Each row of the table below is one of 8 crystals that contain magnesium. The columns give the formation energy, density and effective electron mass, which we calculated with LAK in VASP.

| crystal | formation energy (eV/atom) | density (g/cm³) | electron mass (mₑ) |
|---|---|---|---|
| Mg3Ti2ZnSi2O12 (P1) | −3.01 | 3.59 | 3.76 |
| MgZnO2 (R3m) | −2.36 | 4.17 | 0.29 |
| MgSn2O5 (Cmcm) | −2.24 | 5.42 | 0.29 |
| Mg2As2O7 (C2/m) | −2.13 | 3.92 | 0.41 |
| Mg2Bi2O7 (C2/m) | −1.54 | 5.84 | 0.23 |
| MgZn2SeS2 (P3m1) | −1.23 | 3.71 | 0.22 |
| Mg3ZnSe4 (P4/mmm) | −1.11 | 4.60 | 0.27 |
| MgZnGe2As4 (I-4) | −0.29 | 4.50 | 0.08 |

Next we compared the formation energy with the effective electron mass. Crystals with a higher formation energy mostly had a smaller effective electron mass, though not in every case. The trend breaks for Mg2As2O7 and MgZnO2. Although the formation energy of Mg2As2O7 is higher (−2.13 eV/atom, compared with −2.36 eV/atom for MgZnO2), the effective electron mass of Mg2As2O7 is larger (0.41 mₑ, compared with 0.29 mₑ). Looking down the effective electron mass column, we found the largest value for Mg3Ti2ZnSi2O12 (3.76 mₑ) and the smallest for MgZnGe2As4 (0.08 mₑ).

We should add that not every crystal in this list is known to be makeable. Calculations like ours do not show this, and some of the crystals exist only on paper.